Table of volume per atom, minimum optical phonon frequency and maximum zone-centre phonon frequency without LO shift for crystals that contain mercury

For 17 crystals that contain mercury, the volume per atom, minimum optical phonon frequency and maximum zone-centre phonon frequency without LO shift were calculated with r2SCAN. The program used was the unnamed code. The table below shows the results. The column with the mean atomic mass was not calculated. It is obtained from the formula of each crystal.

```
crystal,structure,volume per atom (Å³),min. optical phonon at Γ (cm⁻¹),mean atomic mass (u),"max. phonon at Γ, no LO shift (cm⁻¹)"
CdHg2Te3,C2,32.935,21.46,149,180.3
Hg3Te2S,P3m1,32.250,14.73,148,236.7
ZnHg3Te4,P-43m,33.628,16.57,147,160.3
ZnHg2Te3,Imm2,32.978,21.39,142,170.5
Cd2Hg2Te3Se,P3m1,33.911,19.07,136,164.4
Hg3TeS2,P3m1,29.039,14.06,132,268.0
GaCuHg2Te4,I-4,31.107,27.40,131,201.8
Zn2CdHg2Te5,Imm2,32.569,15.00,128,177.0
ZnCd3HgTe5,Cm,33.852,22.10,124,170.7
BaHgSe2,R-3m,44.079,51.40,124,255.2
Hg4SeS3,P3m1,26.904,17.51,122,274.0
Hg6SeS5,P3m1,26.630,15.43,120,279.0
HgS,P6_3mc,26.061,13.70,116,283.3
CdHgSeS,Pmm2,27.402,26.26,106,248.9
MgCd2HgSe4,I-42m,28.329,33.77,96,282.0
Al3Hg,P-6m2,17.900,34.87,70,319.1
Na4HgAs2,R-3m,28.083,31.90,63,232.0
```

Of all crystals in the table, BaHgSe2 has the largest volume per atom and Al3Hg the smallest. When the crystals are compared by maximum zone-centre phonon frequency without LO shift, those with a higher maximum zone-centre phonon frequency without LO shift mostly have a smaller volume per atom. BaHgSe2 and Zn2CdHg2Te5 do not follow this tendency. BaHgSe2 has the higher maximum zone-centre phonon frequency without LO shift (255.2 cm⁻¹ against 177.0 cm⁻¹), but its volume per atom is larger (44.079 Å³ against 32.569 Å³).